Band gap and lattice parameter b in a set of crystals of space group P222

We calculated the band gap and lattice parameter b of 9 crystals of space group P222 with r2SCAN, using VASP 6.6.1, and the results are collected in the table.

| crystal | band gap (eV) | b (Å) |
|---|---|---|
| AlGa2InSb4 | 0.00 | 7.866 |
| Mg2Cd3Hg3Te8 | 0.87 | 6.553 |
| GaInCdS4 | 2.00 | 5.607 |
| AlInAu2Sb4 | 0.00 | 7.751 |
| GaInCdTe4 | 1.00 | 6.268 |
| GaInCdSe4 | 1.33 | 5.833 |
| Mg2Cd3Hg3S8 | 1.32 | 5.860 |
| Mg2Cd3Hg3Se8 | 0.83 | 6.124 |
| ZrHfTiGeO8 | 3.32 | 5.069 |

On the whole, crystals with a larger lattice parameter b have a smaller band gap, though there are exceptions. Mg2Cd3Hg3Te8 does not fit this tendency: its lattice parameter b is larger than that of Mg2Cd3Hg3Se8 (6.553 Å against 6.124 Å), yet its band gap is larger (0.87 eV against 0.83 eV).